VASP calculations with PBEsol gave the substitution energy and density of states near the Fermi level of the 12 germanium-doped crystals in the table.

| crystal | crystal structure | defect | substitution energy (eV) | DOS within 0.4 eV of the Fermi level (states/eV per atom) |
|---|---|---|---|---|
| SrAl2GaAs | P3m1 | Ge-doped, cell of 30 atoms | -0.54 | 0.259 |
| LaGa2PtIr | Cmme | Ge-doped, cell of 30 atoms | -0.29 | 0.532 |
| SrAl4 | I4/mmm | Ge-doped, cell of 25 atoms | -0.09 | 0.297 |
| GaMo3 | Pm-3n | Ge-doped, cell of 32 atoms | -0.08 | 0.455 |
| SrAuSi3 | I4mm | Ge-doped, cell of 25 atoms | 0.10 | 0.270 |
| BiSb3 | R3m | Ge-doped, cell of 28 atoms | 0.25 | 0.239 |
| NiPtAs4 | P2_1/c | Ge-doped, cell of 24 atoms | 0.39 | 0.251 |
| TaNbAl6 | Cmmm | Ge-doped, cell of 32 atoms | 0.49 | 0.215 |
| GaIn2SbAs2 | P3m1 | Ge-doped, cell of 24 atoms | 0.50 | 0.131 |
| CoNi3Si4 | Pm | Ge-doped, cell of 32 atoms | 0.58 | 0.291 |
| Mg2AsH | P4/mmm | Ge-doped, cell of 32 atoms | 1.37 | 0.126 |
| Al4SbP3 | R3m | Ge-doped, cell of 32 atoms | 1.62 | 0.117 |

In this table, a higher substitution energy usually comes with a lower density of states near the Fermi level. Not every pair fits. Although the substitution energy of Ge-doped CoNi3Si4 is higher than that of Ge-doped BiSb3 (0.58 eV, 0.25 eV), its density of states near the Fermi level, 0.291 states/eV per atom, is higher than the 0.239 states/eV per atom of Ge-doped BiSb3. Ge-doped Al4SbP3 has the highest substitution energy in the table (1.62 eV), and Ge-doped SrAl2GaAs has the lowest substitution energy (-0.54 eV). The 3 crystals that contain strontium have a mean substitution energy of -0.18 eV, the others one of 0.54 eV.

Defect energies are given for neutral defects, with atoms exchanged with the pure elements.